### On the density of states near the Fermi level and change in volume per atom of gallium-doped crystals

The table below collects the density of states near the Fermi level and change in volume per atom of 7 gallium-doped crystals, all of which were calculated with GFN1-xTB in tblite.

\begin{tabular}{lrrrr}
\hline
crystal & crystal structure & defect & DOS within 0.4 eV of the Fermi level (states/eV per atom) & change in volume (\%) \\
\hline
Si3Ge4Sn & P3m1 & Ga-doped, cell of 32 atoms & 0.1 & -1.1 \\
SiC & Pmm2 & Ga-doped, +2.4\% biaxial strain in the (010) plane, cell of 32 atoms & 0.1 & 0.2 \\
Si5GeSnC5 & P3m1 & Ga-doped, cell of 36 atoms & 0.0 & 0.8 \\
SiGe6C & P3m1 & Ga-doped, cell of 32 atoms & 0.2 & 0.8 \\
SiGe4C & P3m1 & Ga-doped, cell of 24 atoms & 0.2 & 0.7 \\
Si4PbC5 & R3m & Ga-doped, cell of 40 atoms & 0.1 & 0.9 \\
Ge9Sn & R3m & Ga-doped, cell of 30 atoms & 0.1 & 0.5 \\
\hline
\end{tabular}

For the crystals considered here, knowing the change in volume per atom says little about the density of states near the Fermi level, as no consistent relation between them can be seen. The largest change in volume per atom in the table is found for Ga-doped Si4PbC5, namely 0.9 %, and the smallest for Ga-doped Si3Ge4Sn, namely -1.1 %.